We calculated formation energy and mean nearest-neighbour distance for 17 crystals that contain selenium. The method was rSCAN and the program was GPAW. The results are collected in the table below. The mean atomic mass is not a calculated result. It follows directly from the formula of each crystal.

\begin{tabular}{lrrrr}
\hline
crystal & structure & mean atomic mass (u) & formation energy (eV/atom) & mean nearest-neighbour distance (Å) \\
\hline
PbSe & rock salt & 143.09 & -0.6657 & 3.09 \\
Hg2SeS & P-4m2 & 128.05 & -0.2786 & 2.61 \\
Cd3Te2Se & P3m1 & 111.90 & -0.6038 & 2.74 \\
HfSeO & half-Heusler & 91.15 & -1.6348 & 2.56 \\
Zn3Te2Se & P3m1 & 88.39 & -0.6345 & 2.54 \\
GeSe & rock salt & 75.80 & -0.1439 & 2.81 \\
AlInSe2 & P4/mmm & 74.94 & -0.4435 & 2.83 \\
ZnSe & zinc blende & 72.18 & -0.8505 & 2.45 \\
ZnSe & NiAs type & 72.18 & -0.5040 & 2.66 \\
AlGaSe5 & I-4 & 70.22 & -0.5678 & 2.46 \\
MgZn2Se3 & P3m1 & 65.33 & -1.0420 & 2.47 \\
AlGaSe2 & I4/mcm & 63.66 & -0.6924 & 2.57 \\
ZrSeO & half-Heusler & 62.06 & -1.6794 & 2.58 \\
MgZnSe2 & P3m1 & 61.91 & -1.1444 & 2.49 \\
CuBSe2 & I-42d & 58.07 & -0.1835 & 2.16 \\
TiSeO & half-Heusler & 47.61 & -1.2237 & 2.46 \\
CuBSeS & P-4 & 46.35 & -0.3101 & 2.08 \\
\hline
\end{tabular}

Compare the columns for mean atomic mass and mean nearest-neighbour distance. Where the mean atomic mass is higher, the mean nearest-neighbour distance is mostly larger too. The tendency does not hold everywhere. Take ZnSe (zinc blende) and ZrSeO. The mean atomic mass of ZnSe (zinc blende) is 72.18 u and that of ZrSeO is 62.06 u, so ZnSe (zinc blende) has the higher mean atomic mass. Even so, the mean nearest-neighbour distance of ZnSe (zinc blende) is smaller than that of ZrSeO, 2.45 Å compared with 2.58 Å. Another exception is Hg2SeS compared with AlInSe2. Hg2SeS has the higher mean atomic mass, 128.05 u against 74.94 u. Yet its mean nearest-neighbour distance is smaller, 2.61 Å compared with 2.83 Å. The series TiSeO 2.46 Å, ZrSeO 2.58 Å, HfSeO 2.56 Å follows one element down its group. The mean nearest-neighbour distance does not rise or fall throughout.